Table of maximum zone-centre phonon frequency without LO shift, volume per atom, band gap and minimum optical phonon frequency for crystals of space group P-43m

We have now calculated the maximum zone-centre phonon frequency without LO shift, volume per atom, band gap and minimum optical phonon frequency for 17 crystals of space group P-43m, using PBEsol in GPAW, and the results are collected in the table.

| crystal | max. phonon at Γ, no LO shift (cm⁻¹) | volume per atom (Å³) | band gap (eV) | min. optical phonon at Γ (cm⁻¹) |
|---|---|---|---|---|
| Mg3Sb2P4 | 311 | 25.2 | 0.00 | 91.9 |
| RbK3Na4Se4 | 177 | 32.3 | 1.98 | 39.6 |
| Ag4SO | 513 | 20.9 | 0.80 | 18.5 |
| Cu4ICl3 | 236 | 20.6 | 0.57 | 36.1 |
| In4Sb3P | 278 | 31.8 | 0.00 | 40.4 |
| Sn3C5 | 682 | 12.8 | 0.00 | 145.7 |
| Rb4SnS4 | 326 | 33.0 | 2.02 | 34.2 |
| SrLi3GaTe4 | 373 | 30.8 | 0.81 | 41.3 |
| Zn3CdO4 | 512 | 12.7 | 0.23 | 93.8 |
| Si3Ge5 | 402 | 21.8 | 0.30 | 81.1 |
| Ca4GeBr4 | 211 | 34.6 | 0.37 | 45.6 |
| Hg4Se3S | 237 | 28.2 | 0.00 | 19.6 |
| Si3As4 | 423 | 21.2 | 0.22 | 89.2 |
| NbCu3S4 | 431 | 20.1 | 1.64 | 90.1 |
| NaAg3I4 | 160 | 36.0 | 1.69 | 24.4 |
| Zn4Se3S | 289 | 21.5 | 1.40 | 70.3 |
| Ga3AlAs4 | 354 | 23.0 | 0.72 | 70.1 |

On the whole, the volume per atom goes down as the maximum zone-centre phonon frequency without LO shift goes up, although some crystals may not fit the trend. A case that breaks the pattern is SrLi3GaTe4 next to Cu4ICl3. Its maximum zone-centre phonon frequency without LO shift is higher, 373 cm⁻¹ compared with 236 cm⁻¹, and still its volume per atom is larger, 30.8 Å³ compared with 20.6 Å³. The volume per atom is largest for NaAg3I4 and smallest for Zn3CdO4, with values of 36.0 Å³ and 12.7 Å³.